Using the unnamed code at the PBEsol level, I obtained the density and volume per atom of 6 crystals with the rock-salt structure, as listed below. I did not calculate the mean atomic mass. It is fixed by the chemical formula alone.

```
crystal  density (g/cm³)  volume per atom (Å³)  mean atomic mass (u)
LuSe                9.85                  21.4                126.97
SnTe                6.58                  31.1                123.16
SnS                 5.29                  23.7                 75.38
MoP                 7.16                  14.7                 63.46
SrO                 5.12                  16.8                 51.81
FeO                 6.23                   9.6                 35.92
```

Among these crystals, the volume per atom of SnTe is largest, at 31.1 Å³, while that of FeO is smallest, at 9.6 Å³. Crystals with a larger volume per atom mostly have a higher mean atomic mass as well. One counterexample is SnTe compared with LuSe. Its volume per atom is larger (31.1 Å³ versus 21.4 Å³), while its mean atomic mass is lower (123.16 u versus 126.97 u).